Density and volume per atom of crystals that contain potassium

This table holds density and volume per atom for 8 crystals that contain potassium, all calculated in UPET 0.3.1 at the PET-OMat-S level.

```
crystal,density (g/cm³),volume per atom (Å³)
KHf2BiO6 (Pmm2),8.1,14.348
KLaTiO4 (P4/nmm),4.7,14.582
K2PtH4 (I4/mmm),3.5,18.723
KNaTa2S6 (P4/mmm),4.5,22.793
K2Mg3Ga3 (R3m),3.1,23.961
KMnS2 (C2/c),2.7,24.599
K4CrCuS4 (I222),2.5,26.407
KNbCu2Se4 (Ama2),4.5,26.814
```

The highest density in the table belongs to KHf2BiO6 (8.1 g/cm³), the lowest to K4CrCuS4 (2.5 g/cm³). A larger volume per atom generally goes with a lower density, though not in every case. KNbCu2Se4 and K2Mg3Ga3 go against this tendency. KNbCu2Se4 has the larger volume per atom (26.814 Å³ against 23.961 Å³), yet its density is higher: 4.5 g/cm³ against 3.1 g/cm³. Why KNbCu2Se4 is denser than K2Mg3Ga3 even with its larger volume per atom: its atoms weigh 71.9 u on average, those of K2Mg3Ga3 only 45.0 u. As density is mean atomic mass over volume per atom, that accounts for it. The volume per atom of KHf2BiO6 and KLaTiO4 is almost equal, 14.348 Å³ and 14.582 Å³. Their density differs clearly: 8.1 g/cm³ against 4.7 g/cm³. Mean density: 3.2 g/cm³ for the 3 crystals that contain sulfur, 4.8 g/cm³ for the rest.